The distance to the site's neighbours and change in volume per atom of 14 point defects in crystals that contain gallium are tabulated below. I obtained them from calculations with MACE-MPA-0+D3(BJ), carried out in MACE.

| crystal | crystal structure | defect | mean distance to neighbours (Å) | change in volume (%) |
|---|---|---|---|---|
| Ga3Te2Se | Cm | 8.33% As | 2.461 | −0.9 |
| Ga2In2TeSe3 | P3m1 | 8.33% Cl | 2.694 | −1.1 |
| Al2GaN3 | I4/mmm | O-doped, cell of 30 atoms | 2.128 | 0.4 |
| Al3Ga2InN6 | P3m1 | 16.7% Si | 1.781 | −1.0 |
| AlGaBiSb | R3m | Ge-doped, cell of 28 atoms | 2.484 | −1.3 |
| Ga2Se3 | I4_1md | Bi-doped, cell of 40 atoms | 2.775 | 1.0 |
| Ga2Tl2Se3S | P3m1 | 16.7% P | 2.335 | −1.1 |
| Ga3InTeSe3 | P3m1 | I-doped, cell of 32 atoms | 2.740 | −0.2 |
| Al2Ga2P3N | C2 | Ge-doped, cell of 32 atoms | 2.391 | 4.3 |
| GaIn3Te4 | P3m1 | Cd-doped, cell of 32 atoms | 2.818 | 0.1 |
| ScAl2Ga3N6 | P3m1 | Ge-doped, cell of 36 atoms | 1.885 | −0.3 |
| AlGaIn2Te4 | P3m1 | Ge-doped, cell of 32 atoms | 2.735 | 0.1 |
| Ga2SeS | P3m1 | As-doped, cell of 48 atoms | 2.429 | 0.4 |
| AlGa2N3 | P3m1 | 25% Sn | 2.150 | 4.1 |

The change in volume per atom ranges from −1.3 % for Ge-doped AlGaBiSb to 4.3 % for Ge-doped Al2Ga2P3N. Change in volume per atom and distance to the site's neighbours do not appear to be related in any obvious way here. I split the table into the 5 crystals that contain nitrogen and the remainder. The mean change in volume per atom is 1.5 % in the first group and −0.3 % in the second.